Each row is one of 15 crystals that contain calcium, and the columns give its formation energy, shear modulus and elastic constant C11 as calculated with MACE-MPA-0 using MACE.

```
crystal	formation energy (eV/atom)	shear modulus (GPa)	C11 (GPa)
Cs4CaPb3Br12 (Im-3m)	-1.62	8	42.98
CaCu2SnSe4 (I-4)	-0.63	10	57.27
CaEu (WC type)	0.00	10	32.31
Ca3In3CdPb (R-3m)	-0.25	11	40.74
BaCaO2 (P-6m2)	-2.67	16	118.25
CaHg (CsCl type)	-0.55	18	50.81
BaSr2CaSb2O (I4mm)	-1.59	22	72.29
CaZn2O3 (I-4m2)	-1.98	26	164.87
Ca3Li3SbAsP (P-6)	-0.98	32	76.72
Ca2ScAuO4 (P4/mmm)	-2.26	33	233.87
Ca3TiO5 (I4/mcm)	-3.08	39	145.34
CaGa2Si2O8 (P-3c1)	-2.71	41	162.17
CaHfAs2 (R-3m)	-1.14	50	136.23
Ca4ZnO5 (I4/m)	-2.73	63	188.85
CaCuO2 (P4/mmm)	-1.92	69	275.95
```

In most cases a crystal with a higher elastic constant C11 than another has a lower formation energy. An exception is CaCuO2: its elastic constant C11 is higher than that of Ca3TiO5 (275.95 GPa against 145.34 GPa), yet its formation energy is higher (-1.92 eV/atom against -3.08 eV/atom). Ca3Li3SbAsP and Cs4CaPb3Br12 also break the trend. Of the two, Ca3Li3SbAsP has the higher elastic constant C11, 76.72 GPa compared with 42.98 GPa, yet its formation energy, -0.98 eV/atom, is higher than that of Cs4CaPb3Br12, -1.62 eV/atom. The 8 crystals that contain oxygen have a mean formation energy of -2.37 eV/atom, the others one of -0.74 eV/atom. The highest formation energy in the table belongs to CaEu (0.00 eV/atom), the lowest to Ca3TiO5 (-3.08 eV/atom).